The table below covers 11 germanium vacancies and gives the outward shift of the neighbours and maximum shift of a host atom of each. r2SCAN calculations in VASP 6.6.1 supply every value.

\begin{tabular}{lrrrr}
\hline
crystal & crystal structure & defect & mean outward shift of neighbours (Å) & max. shift of a host atom (Å) \\
\hline
W2MoSi3Ge3 & Cm & Ge vacancy (next to 2 Ge, 2 Mo, 3 Si and 3 W), cell of 26 atoms & -0.045 & 0.214 \\
Mg8SiGe3 & Pm-3m & Ge vacancy, cell of 23 atoms & -0.039 & 0.039 \\
Si5Ge & Imm2 & Ge vacancy, cell of 29 atoms & -0.237 & 0.487 \\
Ge4Te3S & Pm & Ge vacancy (next to 1 S and 5 Te), cell of 31 atoms & 0.023 & 0.269 \\
GeO2 & P4\_2/mnm & Ge vacancy, cell of 23 atoms & 0.075 & 0.084 \\
ZrHfGe2O8 & I-4 & Ge vacancy (site 2 of 2), cell of 23 atoms & 0.128 & 0.138 \\
GeSn & P3m1 & Ge vacancy (site 2 of 3), cell of 23 atoms & -0.542 & 2.188 \\
Ge7Sn & P3m1 & Ge vacancy (site 4 of 7), cell of 31 atoms & -0.123 & 0.410 \\
Si3Ge & P3m1 & Ge vacancy, cell of 35 atoms & -0.159 & 0.218 \\
RuGeS & Pmn2\_1 & Ge vacancy, cell of 23 atoms & 0.058 & 0.129 \\
Nb2Mo2Si5Ge3 & Amm2 & Ge vacancy (site 3 of 3), cell of 35 atoms & 0.005 & 0.080 \\
\hline
\end{tabular}

The Ge vacancy in GeSn shows the smallest outward shift of the neighbours (-0.542 Å), while the Ge vacancy in ZrHfGe2O8 shows the largest (0.128 Å). Crystals with a larger outward shift of the neighbours mostly have a smaller maximum shift of a host atom. The Ge vacancy in ZrHfGe2O8 breaks the pattern relative to the Ge vacancy in Mg8SiGe3. Its outward shift of the neighbours is larger (0.128 Å against -0.039 Å), while its maximum shift of a host atom is larger (0.138 Å against 0.039 Å). The Ge vacancy in Ge4Te3S also breaks the tendency: its outward shift of the neighbours of 0.023 Å is larger than the -0.045 Å of the Ge vacancy in W2MoSi3Ge3, yet its maximum shift of a host atom of 0.269 Å is larger than the 0.214 Å of the Ge vacancy in W2MoSi3Ge3.